### Calculated maximum gap near the Fermi level, change in volume per atom, distance to the site's neighbours and substitution energy for point defects in crystals that contain tin

The maximum gap near the Fermi level, change in volume per atom, distance to the site's neighbours and substitution energy of 8 point defects in crystals that contain tin were calculated with r2SCAN+rVV10, using VASP, and are collected in the table.

| crystal | crystal structure | defect | max. gap near the Fermi level (eV) | change in volume (%) | mean distance to neighbours (Å) | substitution energy (eV) |
|---|---|---|---|---|---|---|
| Si4SnC5 | Cm | P-doped, cell of 30 atoms | 0.81 | 3.5 | 2.158 | 2.5 |
| HfSnS4 | P-3m1 | Al-doped, cell of 24 atoms | 1.14 | -2.9 | 2.452 | 3.6 |
| SnSe2 | CdI2 type | Pd-doped, cell of 27 atoms | 0.95 | -1.6 | 2.543 | 0.3 |
| SnS2 | P6_3mc | Li-doped, cell of 24 atoms | 0.74 | -2.7 | 2.546 | 2.7 |
| SnSb2Te2Se2 | R3m | Li-doped, cell of 28 atoms | 0.24 | -2.1 | 2.561 | -1.1 |
| Si3Ge4Sn | P-43m | Sb-doped, cell of 32 atoms | 0.43 | -0.1 | 2.618 | 0.7 |
| HfPt2SnSe8 | P2/m | Ga-doped, cell of 24 atoms | 0.31 | -1.5 | 2.623 | 0.0 |
| SnSb2Te4 | R-3m | Ga-doped, cell of 28 atoms | 0.27 | -2.4 | 3.044 | 0.3 |

Among the entries, the largest maximum gap near the Fermi level belongs to Al-doped HfSnS4, at 1.14 eV, and the smallest to Li-doped SnSb2Te2Se2, at 0.24 eV. A larger distance to the site's neighbours generally goes with a smaller maximum gap near the Fermi level in this set. Ga-doped HfPt2SnSe8 and Li-doped SnSb2Te2Se2 run counter to this trend. The distance to the site's neighbours is 2.623 Å for Ga-doped HfPt2SnSe8 and 2.561 Å for Li-doped SnSb2Te2Se2, whereas the maximum gap near the Fermi level is 0.31 eV and 0.24 eV, so that the maximum gap near the Fermi level of Ga-doped HfPt2SnSe8 is larger despite its larger distance to the site's neighbours. Defect energies are for neutral defects, with atoms exchanged against the pure elements.